What follows is a table of 9 films with (11-20) faces with their mean nearest-neighbour distance and ionisation energy. None of the values is measured. All were calculated at the r2SCAN level using the unnamed plane-wave code.

\begin{tabular}{lrrrr}
\hline
crystal & crystal structure & film & mean nearest-neighbour distance (Å) & ionisation energy (eV) \\
\hline
GaInSb2(11-20) & R3m & 4.5 Å & 2.66 & 5.05 \\
ZnSnSbAs(11-20) & R3m & 8.5 Å & 2.55 & 4.89 \\
Al2InN3(11-20) & P3m1 & 8.1 Å & 1.88 & 5.28 \\
In5AsP4(11-20) & R3m & 8.5 Å & 2.54 & 5.39 \\
K2PtC2(11-20) & P-3m1 & 5.1 Å & 2.00 & 1.21 \\
InHgPSe(11-20) & R3m & 8.4 Å & 2.51 & 5.67 \\
La3ScGe3(11-20) & P-6m2 & 9.4 Å & 2.85 & 3.03 \\
InN(11-20) & wurtzite & 5.4 Å & 2.09 & 5.31 \\
ZnMoN2(11-20) & P6\_3/mmc & 5.8 Å & 1.91 & 4.03 \\
\hline
\end{tabular}

If we set the ionisation energy against the mean nearest-neighbour distance, no clear pattern emerges for these crystals. No crystal in the table exceeds La3ScGe3(11-20) in mean nearest-neighbour distance, which reaches 2.85 Å there, and none falls below Al2InN3(11-20), at 1.88 Å.